## Films that contain copper and their calculated surface energy and mean nearest-neighbour distance

The following table summarizes the surface energy and mean nearest-neighbour distance of 16 films that contain copper, as calculated with LAMMPS 22 Jul 2025 at the MEAM level.

| crystal | crystal structure | film | surface energy (J/m²) | mean nearest-neighbour distance (Å) |
|---|---|---|---|---|
| NiCu6(001) | C2/m | 7.5 Å | 1.44 | 2.50 |
| Cu4Pd(010) | I4/m | 7.3 Å | 1.49 | 2.52 |
| NiCu(10-10) | R-3m | 4.4 Å | 1.58 | 2.44 |
| NiCu3(111) | Cu3Au type | 4.1 Å | 1.23 | 2.45 |
| Cu5Pt(010) | Cmmm | 16.1 Å | 1.27 | 2.56 |
| Ni3Cu(100) | I4/mmm | 5.3 Å | 1.74 | 2.47 |
| Ni3Cu4(100) | C2/m | 8.2 Å | 1.47 | 2.47 |
| CuPd3(100) | I4/mmm | 7.6 Å | 1.65 | 2.61 |
| CuPt(100) | C2/m | 14.6 Å | 1.89 | 2.57 |
| CoCu(11-20) | R-3m | 6.2 Å | 1.70 | 2.44 |
| NiCu2(010) | Immm | 7.2 Å | 1.51 | 2.49 |
| Cu2Pd5(100) | C2/m | 16.4 Å | 1.34 | 2.54 |
| Cu5Pd(100) | C2/m | 19.0 Å | 1.02 | 2.52 |
| Cu2Pt(010) | P2_1/m | 5.4 Å | 1.77 | 2.49 |
| CoCu5(001) | P2/m | 12.4 Å | 1.19 | 2.52 |
| CoCu3(111) | Cu3Au type | 6.1 Å | 1.28 | 2.51 |

Within this set, the surface energy and the mean nearest-neighbour distance appear to be unrelated.